**Crystals of space group Amm2: calculated bulk modulus, effective electron mass and transverse speed of sound**

For 16 crystals of space group Amm2, the bulk modulus, effective electron mass and transverse speed of sound were calculated with VASP at the PBEsol level. The results are given in the table.

| crystal | bulk modulus (GPa) | electron mass (mₑ) | transverse speed of sound (km/s) |
|---|---|---|---|
| WMoO6 | 145 | 0.41 | 3.39 |
| MgV2ZnO6 | 124 | 1.83 | 3.04 |
| MgZn2CdO4 | 114 | 0.17 | 2.30 |
| ZnSiO3 | 109 | 0.41 | 3.46 |
| Mg3CdO4 | 107 | 0.30 | 2.80 |
| CaZn2CdO4 | 104 | 0.20 | 1.93 |
| VIn2PO8 | 84 | 0.52 | 3.11 |
| SrCa3Zn2N4 | 83 | 1.28 | 3.31 |
| Al2Ga2AsP3 | 82 | 0.38 | 3.62 |
| Ga4As3P | 73 | 0.05 | 3.00 |
| BaGeO3 | 73 | 0.23 | 2.28 |
| MgZnCd2Se4 | 54 | 0.09 | 1.87 |
| Ba2BiSbCl2O4 | 45 | 0.74 | 1.95 |
| CsRbCu2O4 | 35 | 1.46 | 1.78 |
| Mg4AsBrCl4 | 32 | 0.29 | 1.96 |
| K2PtIBr3 | 12 | 0.61 | 1.21 |

Of all entries, Al2Ga2AsP3 has the highest transverse speed of sound and K2PtIBr3 the lowest, with 3.62 km/s and 1.21 km/s respectively. Where the bulk modulus is higher, the transverse speed of sound is mostly higher too.

Not every pair fits. For MgZn2CdO4 the bulk modulus is 114 GPa and the transverse speed of sound is 2.30 km/s. For Al2Ga2AsP3 they are 82 GPa and 3.62 km/s. The transverse speed of sound of MgZn2CdO4 is lower, although its bulk modulus is higher. A further exception is observed for CaZn2CdO4 and Ga4As3P: the bulk modulus of CaZn2CdO4 is higher (104 GPa against 73 GPa), but its transverse speed of sound is lower than that of Ga4As3P (1.93 km/s against 3.00 km/s).